This table holds calculated values, not measured ones: the effective hole mass and mean nearest-neighbour distance of 14 crystals that contain scandium, obtained with LDA in CP2K 2026.2.

```
crystal               structure  hole mass (mₑ)  mean nearest-neighbour distance (Å)
ScAlN2                    P-6m2           0.402                                2.015
ScAlGaInN4                   Cm           0.594                                2.109
Sc2AlInN4                  Cmmm           0.297                                2.146
NaScO2                     R-3m           0.972                                2.168
ScPb2SbO6                  Imm2           0.669                                2.060
Sc2AlGa4InAs8                Pm           0.210                                2.466
NaSc2FeO6                   R-3           3.008                                1.912
KScTe2                     R-3m           0.247                                3.022
ScBi2SbS6                   R3m           0.350                                2.663
Sc3GaInN5                   R3m           0.587                                2.199
ScAl2InO6                    Cm           2.114                                1.881
ScGaInN3                   P2_1           3.692                                1.998
ScInO3                     C2/m           2.664                                2.034
ScAlO3         cubic perovskite           0.625                                1.928
```

I find the largest effective hole mass for ScGaInN3, 3.692 mₑ, and the smallest for Sc2AlGa4InAs8, 0.210 mₑ. On the whole, the effective hole mass is smaller where the mean nearest-neighbour distance is larger, though not in every case.

Compare NaScO2 with ScAlN2. Although NaScO2 has the larger mean nearest-neighbour distance, 2.168 Å against 2.015 Å, its effective hole mass of 0.972 mₑ is larger than that of ScAlN2, 0.402 mₑ. The mean nearest-neighbour distance of NaSc2FeO6 (1.912 Å) is close to that of ScAlO3 (1.928 Å). Their effective hole masses, however, differ clearly, at 3.008 mₑ and 0.625 mₑ.